Below are the maximum zone-centre phonon frequency without LO shift, mean nearest-neighbour distance and elastic constant C11 of 6 crystals of the ReO3 type. None of these values is measured: each was calculated with PBE, using CP2K 2026.2.

| crystal | max. phonon at Γ, no LO shift (cm⁻¹) | mean nearest-neighbour distance (Å) | C11 (GPa) |
|---|---|---|---|
| OsO3 | 744 | 1.8747 | 590 |
| ReO3 | 702 | 1.8801 | 637 |
| TcO3 | 627 | 1.8854 | 540 |
| WO3 | 569 | 1.9038 | 623 |
| MoO3 | 523 | 1.9154 | 537 |
| WSe3 | 228 | 2.4719 | 172 |

There is a general tendency for the maximum zone-centre phonon frequency without LO shift to rise with the elastic constant C11: a higher elastic constant C11 mostly goes with a higher maximum zone-centre phonon frequency without LO shift. The trend does not hold everywhere. Compare ReO3 and OsO3, with an elastic constant C11 of 637 GPa and 590 GPa respectively. Although ReO3 has the higher elastic constant C11, its maximum zone-centre phonon frequency without LO shift of 702 cm⁻¹ is lower than the 744 cm⁻¹ found for OsO3. Of the crystals in the table, ReO3 has the highest elastic constant C11 (637 GPa) and WSe3 the lowest elastic constant C11 (172 GPa).